Tabulated are calculated Young's modulus, lattice parameter a and Poisson's ratio (PET-MAD-S 1.6, UPET) for 7 crystals of the Cu3Au type.

\begin{tabular}{lrrr}
\hline
crystal & Young's modulus (GPa) & a (Å) & Poisson's ratio \\
\hline
Cu3Pd & 144.4 & 3.6704 & 0.32 \\
Ti3Sn & 106.4 & 4.1582 & 0.33 \\
Ag3Pd & 83.9 & 4.0605 & 0.36 \\
Au3Pd & 80.0 & 4.0880 & 0.39 \\
Th3Y & 58.6 & 5.0286 & 0.25 \\
AuSn3 & 28.0 & 4.5739 & 0.42 \\
AgSn3 & 23.5 & 4.6052 & 0.43 \\
\hline
\end{tabular}

Extremes of Young's modulus: Cu3Pd at 144.4 GPa and AgSn3 at 23.5 GPa. Crystals with a larger lattice parameter a mostly have a lower Young's modulus. One departure: Ti3Sn exceeds Ag3Pd in lattice parameter a (4.1582 Å against 4.0605 Å), while its Young's modulus of 106.4 GPa is higher than the 83.9 GPa of Ag3Pd. In the series Cu3Pd 144.4 GPa, Ag3Pd 83.9 GPa, Au3Pd 80.0 GPa, the Young's modulus decreases steadily. The 3 crystals that contain palladium have a mean Young's modulus of 102.8 GPa, against 54.1 GPa for the rest.